## Point defects in crystals that contain magnesium: substitution energy and maximum atomic spin moment

Table 1 lists the substitution energy and maximum atomic spin moment of 6 point defects in crystals that contain magnesium, calculated at the r2SCAN level with the unnamed plane-wave code.

```json
[
  {"crystal": "MgMoO4", "crystal structure": "C2/m", "defect": "V-doped, cell of 24 atoms", "substitution energy (eV)": 0.976, "max. spin moment of an atom (μB)": 0.41},
  {"crystal": "Mg2VO4", "crystal structure": "spinel", "defect": "Cr-doped, cell of 28 atoms", "substitution energy (eV)": 1.624, "max. spin moment of an atom (μB)": 1.66},
  {"crystal": "MgTe", "crystal structure": "R3m", "defect": "As-doped, cell of 42 atoms", "substitution energy (eV)": 2.247, "max. spin moment of an atom (μB)": 0.40},
  {"crystal": "MgZn5O6", "crystal structure": "Cm", "defect": "Cu-doped, cell of 36 atoms", "substitution energy (eV)": 2.602, "max. spin moment of an atom (μB)": 0.66},
  {"crystal": "MgRh2O4", "crystal structure": "spinel", "defect": "Au-doped, cell of 56 atoms", "substitution energy (eV)": 6.644, "max. spin moment of an atom (μB)": 0.10},
  {"crystal": "MgSe", "crystal structure": "zinc blende", "defect": "Sb-doped, cell of 54 atoms", "substitution energy (eV)": 4.957, "max. spin moment of an atom (μB)": 0.35}
]
```

Of all entries, Cr-doped Mg2VO4 has the largest maximum atomic spin moment (1.66 μB) and Au-doped MgRh2O4 the smallest (0.10 μB). Crystals with a larger maximum atomic spin moment tend to have a lower substitution energy. One departure from this trend involves Cr-doped Mg2VO4 and V-doped MgMoO4: although the maximum atomic spin moment of Cr-doped Mg2VO4 is larger (1.66 μB versus 0.41 μB), its substitution energy, 1.624 eV, is higher than that of V-doped MgMoO4, 0.976 eV. For the neutral defects studied, energies are given relative to the pure elements, with which atoms are exchanged.